We calculated surface energy and mean nearest-neighbour distance for 7 films with (001) faces that contain molybdenum. The runs used MACE-MPA-0 in MACE 0.3.16. Results are in the table.

| crystal | crystal structure | film | surface energy (J/m²) | mean nearest-neighbour distance (Å) |
|---|---|---|---|---|
| ZnMoO4(001) | P2/c | 4.9 Å | 0.4 | 1.8159 |
| PtMo(001) | Pmma | 4.9 Å | 2.0 | 2.7183 |
| Co2MoB4(001) | Immm | 18.5 Å | 2.5 | 1.9303 |
| WMo(001) | Imma | 4.4 Å | 2.8 | 2.6337 |
| Ti2Mo5(001) | C2/m | 13.9 Å | 3.0 | 2.6524 |
| Mo(001) | bcc | 6.3 Å | 3.2 | 2.6310 |
| MoB(001) | Cmcm | 10.7 Å | 3.4 | 2.0521 |

Knowing the mean nearest-neighbour distance of a crystal in this table does not help predict its surface energy. MoB(001) has the highest surface energy in the table, at 3.4 J/m². ZnMoO4(001) has the lowest, at 0.4 J/m².